### Fermi velocity and density of states near the Fermi level computed for crystals that contain molybdenum

What follows are calculated Fermi velocity and density of states near the Fermi level for 7 crystals that contain molybdenum. I did the calculations in SIESTA at the vdW-DF-cx level. The crystal structures I started from were relaxed with r2SCAN. The mean atomic mass I list is simply worked out from the formula of each crystal.

| crystal | mean atomic mass (u) | mean Fermi velocity (×10⁵ m/s) | DOS within 0.2 eV of the Fermi level (states/eV per atom) |
|---|---|---|---|
| Ti2Mo (I4/mmm) | 63.9 | 2.585 | 1.6 |
| Mo2SiC (R-3m) | 58.0 | 3.939 | 0.8 |
| Nb2Mo (I4/mmm) | 93.9 | 5.427 | 0.9 |
| V2Mo (I4/mmm) | 65.9 | 3.992 | 1.2 |
| Hf2Mo (I4/mmm) | 151.0 | 3.246 | 1.4 |
| NbMo (Cmmm) | 94.4 | 7.628 | 0.6 |
| IrMo (Pmma) | 144.1 | 5.655 | 0.7 |

The spread in Fermi velocity is set by NbMo, at 7.628 ×10⁵ m/s, and Ti2Mo, at 2.585 ×10⁵ m/s. As far as I can see, density of states near the Fermi level tends to drop as Fermi velocity rises in this set. An exception I noticed is Nb2Mo: its Fermi velocity of 5.427 ×10⁵ m/s is above the 3.939 ×10⁵ m/s of Mo2SiC, but its density of states near the Fermi level, 0.9 states/eV per atom, is higher than the 0.8 states/eV per atom I get for Mo2SiC.